Computed outward shift of the neighbours, maximum shift of a host atom and defect formation energy for selenium vacancies in crystals that contain selenium

The table below lists the outward shift of the neighbours, maximum shift of a host atom and defect formation energy of 13 selenium vacancies in crystals that contain selenium, calculated with PET-OMat-S+D3(BJ) in UPET 0.3.1.

| crystal | crystal structure | defect | mean outward shift of neighbours (Å) | max. shift of a host atom (Å) | defect formation energy (eV) |
|---|---|---|---|---|---|
| Zr2SeS3 | P-3m1 | Se vacancy, cell of 35 atoms | 0.3 | 0.33 | 2.73 |
| HfSeS | Pm | Se vacancy (site 4 of 4), cell of 23 atoms | 0.0 | 0.05 | 3.57 |
| Sn2SeS3 | P3m1 | Se vacancy, cell of 23 atoms | 0.0 | 0.60 | 1.44 |
| HfSnSe3S | P3m1 | Se vacancy (site 2 of 3), cell of 23 atoms | 0.0 | 0.62 | 1.52 |
| ScSb3Te2Se4 | R3m | Se vacancy (next to 3 Sb and 3 Sc), cell of 29 atoms | 0.0 | 0.30 | 2.48 |
| W2MoSe2S4 | Cm | Se vacancy (next to 1 Mo and 2 W), cell of 26 atoms | 0.0 | 0.10 | 2.96 |
| WMoTeSe3 | P3m1 | Se vacancy (site 2 of 3), cell of 23 atoms | -0.1 | 0.05 | 3.58 |
| W3MoSe4S4 | Pmm2 | Se vacancy (next to 1 Mo and 2 W), cell of 23 atoms | -0.1 | 0.06 | 3.11 |
| BiSb3Te3Se3 | R3m | Se vacancy (next to 3 Sb), cell of 29 atoms | -0.1 | 0.18 | 1.78 |
| W3MoSe7S | P3m1 | Se vacancy (site 2 of 7), cell of 35 atoms | -0.1 | 0.07 | 3.35 |
| Sb2TeSeS | R3m | Se vacancy, cell of 34 atoms | -0.2 | 0.35 | 1.74 |
| Ga6Te2Se3S | – | Se vacancy (site 2 of 2), sheet, cell of 35 atoms | -0.2 | 0.28 | 2.78 |
| Al8Se5S3 | P3m1 | Se vacancy (site 5 of 5), cell of 47 atoms | -0.3 | 0.35 | 3.09 |

As a general tendency, rather than a rule, the crystals with a higher defect formation energy are those with a smaller maximum shift of a host atom. The Se vacancy in Al8Se5S3 departs from this tendency: its defect formation energy is higher than that of the Se vacancy in BiSb3Te3Se3 (3.09 eV against 1.78 eV), yet its maximum shift of a host atom is larger (0.35 Å against 0.18 Å). All defects are neutral, and their energies refer to the exchange of atoms with the pure elements.